Calculated electron affinity, band gap and ionisation energy of films that contain nitrogen

This table holds calculated electron affinity, band gap and ionisation energy for 11 films that contain nitrogen. The method is PBEsol, and the program is GPAW. The geometries come from an earlier relaxation with r2SCAN.

| crystal | crystal structure | film | electron affinity (eV) | band gap (eV) | ionisation energy (eV) |
|---|---|---|---|---|---|
| Si2N2O(010) | Cmc2_1 | 5.5 Å | 3.213 | 2.915 | 6.1 |
| Si2GeN4(010) | P2_1/m | 4.4 Å | 5.132 | 0.663 | 5.8 |
| BN(10-10) | wurtzite | 6.6 Å | 1.449 | 4.260 | 5.7 |
| NaNO2(100) | Imm2 | 3.5 Å | 2.850 | 2.853 | 5.7 |
| AlN(110) | zinc blende | 7.8 Å | 3.125 | 2.347 | 5.5 |
| Al3SbPN(010) | Cm | 3.6 Å | 3.674 | 1.775 | 5.4 |
| InAlN2(11-20) | P3m1 | 8.3 Å | 4.474 | 0.825 | 5.3 |
| Ga2AsN(11-20) | P3m1 | 3.6 Å | 3.152 | 2.092 | 5.2 |
| In2AsN(100) | Pmn2_1 | 7.8 Å | 4.287 | 0.785 | 5.1 |
| CaCN2(11-20) | R-3m | 7.4 Å | 1.588 | 3.006 | 4.6 |
| NaTaN2(11-20) | R-3m | 4.7 Å | 3.352 | 0.345 | 3.7 |

The largest band gap belongs to BN(10-10) (4.260 eV), the smallest to NaTaN2(11-20) (0.345 eV). A larger band gap tends to go with a smaller electron affinity. Against this tendency, the band gap of InAlN2(11-20) exceeds that of NaTaN2(11-20) (0.825 eV against 0.345 eV), while its electron affinity is larger: 4.474 eV against 3.352 eV. The tendency also fails for Si2N2O(010) and AlN(110). Although the band gap of Si2N2O(010) is larger (2.915 eV against 2.347 eV), its electron affinity is larger (3.213 eV against 3.125 eV).